Crystals of space group Pmm2 and their calculated density and mean nearest-neighbour distance

Calculations with MACE-MPA-0 in MACE 0.3.16 have given us the density and mean nearest-neighbour distance of 9 crystals of space group Pmm2, which are set out in the table below. The column for mean atomic mass is derived from the formulas alone and required no calculation.

| crystal | density (g/cm³) | mean atomic mass (u) | mean nearest-neighbour distance (Å) |
|---|---|---|---|
| CuPd5Sn2 | 10.71 | 104.1 | 2.766 |
| HfTa3Si4 | 10.66 | 104.2 | 2.614 |
| AlAg6Bi | 9.45 | 110.4 | 2.889 |
| Ni8SiGe3 | 8.50 | 59.6 | 2.363 |
| TiTaAl3Co6Ni | 8.08 | 60.2 | 2.482 |
| Ba2NbBiO6 | 6.13 | 67.3 | 2.157 |
| Zr3GeO8 | 5.69 | 39.5 | 1.974 |
| GaB5As6 | 5.27 | 47.8 | 2.114 |
| KInSO | 3.39 | 50.5 | 2.352 |

As the mean nearest-neighbour distance becomes larger, the density generally becomes higher as well, though a few crystals may depart from this pattern. This tendency does not hold everywhere. KInSO has a larger mean nearest-neighbour distance than Zr3GeO8 (2.352 Å against 1.974 Å), yet its density of 3.39 g/cm³ is lower than the 5.69 g/cm³ of Zr3GeO8.

The highest density in the table belongs to CuPd5Sn2 (10.71 g/cm³), and the lowest to KInSO (3.39 g/cm³). If we group together the 3 crystals that contain oxygen, their mean density comes to 5.07 g/cm³, while the other crystals average 8.78 g/cm³.